All values in the following table come from PET-OMat-S calculations in UPET and give the mean nearest-neighbour distance and surface energy of 12 films with (11-20) faces.

| crystal | crystal structure | film | mean nearest-neighbour distance (Å) | surface energy (J/m²) |
|---|---|---|---|---|
| FeCo(11-20) | R-3m | 7.5 Å | 2.414 | 2.4 |
| CoCu(11-20) | WC type | 6.1 Å | 2.378 | 2.0 |
| MgZnO2(11-20) | R-3m | 9.1 Å | 2.055 | 1.7 |
| Zr2Al(11-20) | P6_3/mmc | 9.7 Å | 2.864 | 1.5 |
| TiS(11-20) | WC type | 9.7 Å | 2.439 | 1.4 |
| MgZr(11-20) | R-3m | 7.6 Å | 2.987 | 1.2 |
| LiNbO3(11-20) | R3c | 7.7 Å | 1.897 | 1.0 |
| La3LuO6(11-20) | P3m1 | 5.8 Å | 2.213 | 1.0 |
| NiTeSe(11-20) | P3m1 | 5.6 Å | 2.373 | 0.6 |
| Al2InSb3(11-20) | P3m1 | 9.0 Å | 2.714 | 0.4 |
| NiS(11-20) | NiAs type | 6.8 Å | 2.236 | 0.3 |
| CdTe(11-20) | wurtzite | 11.5 Å | 2.824 | 0.2 |

We could not find any clear connection between the mean nearest-neighbour distance and the surface energy in these crystals. Looking at the mean nearest-neighbour distance, the values span from 1.897 Å for LiNbO3(11-20) to 2.987 Å for MgZr(11-20).